This table holds calculated distance to the site's neighbours and change in volume per atom for 6 calcium-doped crystals that contain phosphorus, obtained with MACE-MPA-0 in MACE.

| crystal | crystal structure | defect | mean distance to neighbours (Å) | change in volume (%) |
|---|---|---|---|---|
| Sr2PH | P3m1 | Ca-doped, cell of 36 atoms | 2.857 | -0.8 |
| Lu4Sb3P | Pm-3m | Ca-doped, cell of 32 atoms | 3.026 | 1.0 |
| YP5 | P2_1/m | Ca-doped, cell of 36 atoms | 3.029 | 0.5 |
| KZnP | P6_3/mmc | Ca-doped, −1% biaxial strain in the (0001) plane, cell of 24 atoms | 3.332 | -3.7 |
| BaNi2P4 | I4/mmm | Ca-doped, cell of 28 atoms | 3.526 | -1.4 |
| BaIr2P2 | I4/mmm | Ca-doped, cell of 25 atoms | 3.622 | -1.8 |

The change in volume per atom ranged from -3.7 % for Ca-doped KZnP to 1.0 % for Ca-doped Lu4Sb3P. Where the change in volume per atom was larger, the distance to the site's neighbours was usually smaller. Ca-doped Lu4Sb3P and Ca-doped Sr2PH went against this. Ca-doped Lu4Sb3P had the larger change in volume per atom, 1.0 % against -0.8 %, but its distance to the site's neighbours, 3.026 Å, was larger than the 2.857 Å of Ca-doped Sr2PH.